Below you'll find 10 crystals that contain iridium with their densities of states near the Fermi level. These are calculated values. The method was PBE, run in CP2K 2026.2. Before these calculations, the structures were relaxed with PBEsol. The mean atomic mass was not calculated. It is read off from the formula of each crystal.

\begin{tabular}{lrrr}
\hline
crystal & structure & mean atomic mass (u) & DOS within 0.2 eV of the Fermi level (states/eV per atom) \\
\hline
TiTaIr4 & F-43m & 166 & 1.290 \\
CuIr2 & I4/mcm & 149 & 1.383 \\
NiAgIr2 & P3m1 & 138 & 1.393 \\
TiCo3Ir3Mo & P-4m2 & 112 & 0.664 \\
Ti6AuIr & Pm-3 & 85 & 1.208 \\
Ti6AgIr & Pm-3 & 73 & 1.303 \\
Ti6CuIr & Pm-3 & 68 & 1.332 \\
Al5Ni2IrRu2 & P4mm & 65 & 0.443 \\
Al4CoNi2Ir & Pmmm & 60 & 0.453 \\
TiIrO4 & Cmmm & 51 & 0.367 \\
\hline
\end{tabular}

The density of states near the Fermi level ranges from 0.367 states/eV per atom for TiIrO4 to 1.393 states/eV per atom for NiAgIr2. Crystals with a higher density of states near the Fermi level mostly have a higher mean atomic mass as well. It is a tendency, not a strict rule. Compare Ti6CuIr with TiCo3Ir3Mo. Ti6CuIr has the higher density of states near the Fermi level of the two, 1.332 states/eV per atom against 0.664 states/eV per atom. Its mean atomic mass is still lower, 68 u against 112 u. Moving one element down its group, we get Ti6CuIr 1.332 states/eV per atom, Ti6AgIr 1.303 states/eV per atom, Ti6AuIr 1.208 states/eV per atom. The density of states near the Fermi level is lower at each step. TiTaIr4 and Ti6AgIr have nearly the same density of states near the Fermi level, 1.290 states/eV per atom and 1.303 states/eV per atom. Their mean atomic mass differs clearly, 166 u against 73 u.